Calculated values of mean nearest-neighbour distance and density for crystals of space group Fmmm

The table below lists the mean nearest-neighbour distance and density of 20 crystals of space group Fmmm, which I calculated with PET-OMat-S in UPET. Unlike the other columns, the mean atomic mass was not calculated but obtained from the formula.

| crystal | mean atomic mass (u) | mean nearest-neighbour distance (Å) | density (g/cm³) |
|---|---|---|---|
| SnPb3TeSe2S | 132 | 3.0469 | 7.300 |
| NaAuPb | 142 | 3.0017 | 9.247 |
| InAu3 | 176 | 2.9237 | 15.489 |
| NaPdPb | 112 | 2.9199 | 8.106 |
| Nb2W | 123 | 2.7956 | 11.701 |
| Cs2PdPt2Se4 | 120 | 2.7731 | 6.358 |
| Ta2W3 | 183 | 2.7623 | 17.938 |
| Nb3Al7Pt2 | 71 | 2.7576 | 7.343 |
| TaW2 | 183 | 2.7539 | 18.124 |
| NbMo2 | 95 | 2.7274 | 9.525 |
| Hf3TiSi2Ge2 | 98 | 2.7016 | 9.185 |
| Ti4Si3Ge | 44 | 2.6305 | 4.804 |
| NiW4 | 159 | 2.6191 | 17.426 |
| LaNi2Ge2 | 80 | 2.5640 | 7.611 |
| ScCoSi | 44 | 2.4862 | 4.959 |
| Fe2Co3Ni3 | 58 | 2.4826 | 8.772 |
| Fe4Co | 56 | 2.4518 | 8.188 |
| YSc2AlN4 | 33 | 2.2255 | 4.621 |
| VMnB | 39 | 2.1888 | 6.755 |
| FeNiB | 42 | 2.1267 | 7.887 |

In general, the mean atomic mass is higher where the density is higher, though not in every case. For Fe4Co and Cs2PdPt2Se4, the trend is reversed: Fe4Co has the higher density of the two (8.188 g/cm³ and 6.358 g/cm³), but the mean atomic mass of Fe4Co (56 u) is lower than that of Cs2PdPt2Se4 (120 u).

Each atom of Cs2PdPt2Se4 takes up more room than an atom of Fe4Co (31.3 Å³ against 11.5 Å³). That is why Cs2PdPt2Se4 is the less dense crystal, despite its heavier atoms. I also find the tendency broken for Fe2Co3Ni3 and SnPb3TeSe2S. Here Fe2Co3Ni3 has a density of 8.772 g/cm³ and SnPb3TeSe2S one of 7.300 g/cm³, so the density of Fe2Co3Ni3 is higher, but the mean atomic mass of Fe2Co3Ni3 is lower, at 58 u against 132 u. Density is the mean atomic mass divided by the volume per atom. The volume per atom is 30.1 Å³ for SnPb3TeSe2S and 11.0 Å³ for Fe2Co3Ni3, so SnPb3TeSe2S ends up less dense even though its atoms are heavier. A similar density does not imply a similar mean atomic mass, as SnPb3TeSe2S and Nb3Al7Pt2 show: their densities are 7.300 g/cm³ and 7.343 g/cm³, their mean atomic masses 132 u and 71 u. The lowest density in this set is that of YSc2AlN4 (4.621 g/cm³), and the highest is that of TaW2 (18.124 g/cm³). Averaged over the 4 crystals that contain tungsten, the density is 16.297 g/cm³. For the remaining crystals, the mean is 7.884 g/cm³.